# Table of mean nearest-neighbour distance, band gap, elastic constant C12 and Poisson's ratio for crystals that contain selenium

This table gives calculated mean nearest-neighbour distance, band gap, elastic constant C12 and Poisson's ratio for 13 crystals that contain selenium. The method is PBE, and the calculations were done in VASP.

```
crystal,structure,mean nearest-neighbour distance (Å),band gap (eV),C12 (GPa),Poisson's ratio
K2Se,antifluorite,3.3567,2.1,9,0.274
Pb4Se3S,Pm-3m,3.0863,0.3,14,0.261
Sn4Se3S,Pm-3m,3.0065,0.0,15,0.264
NaInSe,P4/mmm,2.8286,0.0,16,0.275
Zn5TeSe2S2,I-4m2,2.4529,1.0,27,0.296
NaAsSeS,R3m,2.7137,0.9,28,0.256
Mg4TeSe2S,P3m1,2.5748,1.6,35,0.344
AsSe,rock salt,2.7967,0.0,37,0.392
CdHgSeS,P3m1,2.6104,0.0,40,0.359
MgZn3Se4,Pm-3m,2.7037,0.0,45,0.284
KAuSeO6,P312,1.9623,1.5,71,0.287
PdSe2,Pa-3,2.5008,0.0,77,0.401
TiPbSeO2,P4/mmm,2.2965,0.0,140,0.277
```

As a rule here, the mean nearest-neighbour distance is smaller in crystals whose elastic constant C12 is higher. Compare MgZn3Se4 with Zn5TeSe2S2. With 45 GPa against 27 GPa, MgZn3Se4 has the higher elastic constant C12. Its mean nearest-neighbour distance, however, is larger, at 2.7037 Å against 2.4529 Å. The elastic constant C12 ranges from 9 GPa for K2Se to 140 GPa for TiPbSeO2.